Here we look at 9 crystals of space group Im-3m that contain chlorine. Their effective electron mass, shear modulus, static permittivity and electronic permittivity were calculated with PBEsol, using VASP 6.6.1, and are collected in the table.

```
crystal,electron mass (mₑ),shear modulus (GPa),static relative permittivity,electronic relative permittivity
Cs4ZnCl6,0.499,8,6,2.44
CsRb3Cl4,0.362,11,9,2.81
Cs4BrCl3,0.324,11,9,3.02
Rb4Br3Cl,0.318,10,9,2.93
Cs4Br3Cl,0.304,10,9,3.13
K4BrCl3,0.370,11,9,2.75
Cs3RbCl4,0.381,11,9,2.92
K4Br3Cl,0.338,10,11,2.90
Cs4ICl3,0.333,10,12,3.08
```

If we order the crystals by electronic permittivity, the effective electron mass mostly falls along the list. Not every pair follows this. Although Cs3RbCl4 has a higher electronic permittivity than CsRb3Cl4 (2.92 against 2.81), its effective electron mass is larger (0.381 mₑ against 0.362 mₑ). Consider K4Br3Cl 0.338 mₑ, Rb4Br3Cl 0.318 mₑ, Cs4Br3Cl 0.304 mₑ. Here a single element moves down its group, and the effective electron mass becomes smaller at each step.